# Films that contain nickel compared by work function and density of states near the Fermi level

Below are the work function and density of states near the Fermi level of 7 films that contain nickel. Each value comes from a PBEsol calculation carried out in VASP. Before these calculations, the structures were relaxed with PBE, which is not the method used for the values themselves.

| crystal | crystal structure | film | work function (eV) | DOS within 0.2 eV of the Fermi level (states/eV per atom) |
|---|---|---|---|---|
| FeNi(10-10) | R-3m | 5.8 Å | 4.65 | 1.184 |
| NiRu(101) | P4/mmm | 4.2 Å | 5.27 | 1.453 |
| CoNiAs2(11-20) | P-3m1 | 7.2 Å | 5.03 | 0.629 |
| NiPtSi2(010) | Pmc2_1 | 5.9 Å | 4.83 | 0.635 |
| ZrNiSi2(100) | Pmn2_1 | 7.7 Å | 4.10 | 0.355 |
| Ni2Au(100) | C2/m | 19.6 Å | 5.25 | 1.557 |
| AlNi(110) | CsCl type | 18.4 Å | 4.83 | 0.466 |

On the whole, the work function is larger where the density of states near the Fermi level is higher, although the rule is not strict. Not every pair fits, however. Compared with CoNiAs2(11-20), FeNi(10-10) has the higher density of states near the Fermi level, 1.184 states/eV per atom against 0.629 states/eV per atom, and still its work function of 4.65 eV is smaller than the 5.03 eV of CoNiAs2(11-20). The highest density of states near the Fermi level belongs to Ni2Au(100) (1.557 states/eV per atom) and the lowest to ZrNiSi2(100) (0.355 states/eV per atom).